**Maximum gap near the Fermi level and substitution energy of point defects in crystals that contain selenium**

This entry records maximum gap near the Fermi level and substitution energy for 10 point defects in crystals that contain selenium. None of the values are measured: each comes from an r2SCAN+D3(BJ) calculation in GPAW.

| crystal | crystal structure | defect | max. gap near the Fermi level (eV) | substitution energy (eV) |
|---|---|---|---|---|
| MoSe2 | P6_3/mmc | Cu-doped, cell of 24 atoms | 0.357 | 4.64 |
| WSeS | P-6m2 | Mo-doped, cell of 24 atoms | 0.744 | -0.22 |
| Se | P3_221 | As-doped, cell of 27 atoms | 0.522 | 0.32 |
| In2SeS | Pm | Sb-doped, cell of 32 atoms | 0.552 | 2.22 |
| WMoTe2SeS | Cm | Ta-doped, cell of 24 atoms | 0.543 | -0.25 |
| WMo3Se2S6 | Cm | Ta-doped, cell of 24 atoms | 0.415 | -0.54 |
| W2Mo2Se3S5 | P3m1 | Sb-doped, cell of 36 atoms | 0.279 | 2.92 |
| W2Mo2Se7S | Pm | P-doped, cell of 24 atoms | 0.628 | 1.32 |
| Ga3Se2S | P3m1 | Bi-doped, cell of 36 atoms | 1.143 | 2.66 |
| Mo2Se3S | P3m1 | P-doped, cell of 24 atoms | 0.437 | 1.67 |

Sorting by substitution energy does not bring the maximum gap near the Fermi level into any recognisable order here. Neutral defects throughout. The energies assume atoms are exchanged with the pure elements.